This update covers 11 sheets that contain selenium, with the effective hole mass and mean nearest-neighbour distance of each calculated with r2SCAN+D3(BJ) in VASP.

\begin{tabular}{lrrr}
\hline
crystal & form & hole mass (mₑ) & mean nearest-neighbour distance (Å) \\
\hline
SiSeS & 2 layers & 0.40 & 2.367 \\
AlSe & 4 layers & 0.78 & 2.449 \\
Mo2TeSe2S & single layer & 0.63 & 2.494 \\
Hf2Sn2Se5S3 & 2 layers & 0.36 & 2.608 \\
Hf2Se3S & 2 layers & 0.21 & 2.610 \\
GaSb3Te2SeS3 & single layer & 0.75 & 2.619 \\
SnSeS & 5 layers & 0.43 & 2.624 \\
GaInTeSe & 3 layers & 2.00 & 2.633 \\
Sb2Te2Se & 2 layers & 1.74 & 2.949 \\
BiSb5Te7Se2 & 2 layers & 1.09 & 2.958 \\
Bi2Te2Se & single layer & 0.34 & 3.017 \\
\hline
\end{tabular}

As far as this table goes, the effective hole mass and the mean nearest-neighbour distance look unrelated. Splitting the table, we find a mean effective hole mass of 0.46 mₑ for the 6 crystals that contain sulfur and 1.19 mₑ for the others. None of the other crystals reaches the effective hole mass of GaInTeSe, which is 2.00 mₑ, and none goes below that of Hf2Se3S, which is 0.21 mₑ.